# Calculated density and mean nearest-neighbour distance of crystals of space group R-3m

Here we summarize PET-OMat-S calculations in UPET of the density and mean nearest-neighbour distance for 11 crystals of space group R-3m. Unlike the other columns, the mean atomic mass is taken from the formula rather than calculated.

| crystal | density (g/cm³) | mean nearest-neighbour distance (Å) | mean atomic mass (u) |
|---|---|---|---|
| YHg | 8.553 | 3.1695 | 144.7 |
| Ni3Pb2S2 | 8.524 | 2.3641 | 93.5 |
| TaAgP2 | 8.430 | 2.6265 | 87.7 |
| LiAuBr2 | 6.486 | 2.8354 | 90.9 |
| ZrTiN2 | 6.364 | 2.1956 | 41.8 |
| ScAl2InN4 | 5.416 | 2.1395 | 33.7 |
| GaInP2 | 5.345 | 2.6324 | 61.6 |
| Fe5NiO8 | 5.004 | 1.9811 | 33.3 |
| NaLaO2 | 4.880 | 2.5003 | 48.5 |
| Al3Ag | 4.684 | 2.7870 | 47.2 |
| CsCrS2 | 4.428 | 2.7100 | 62.3 |

- On the whole, a larger mean nearest-neighbour distance goes with a higher mean atomic mass, but not in every case.
- The trend does not hold for Al3Ag and Ni3Pb2S2. With 2.7870 Å against 2.3641 Å, Al3Ag has the larger mean nearest-neighbour distance, and still its mean atomic mass, at 47.2 u, is lower than that of Ni3Pb2S2, at 93.5 u.
- In this table, YHg has the largest mean nearest-neighbour distance, at 3.1695 Å, and Fe5NiO8 the smallest, at 1.9811 Å.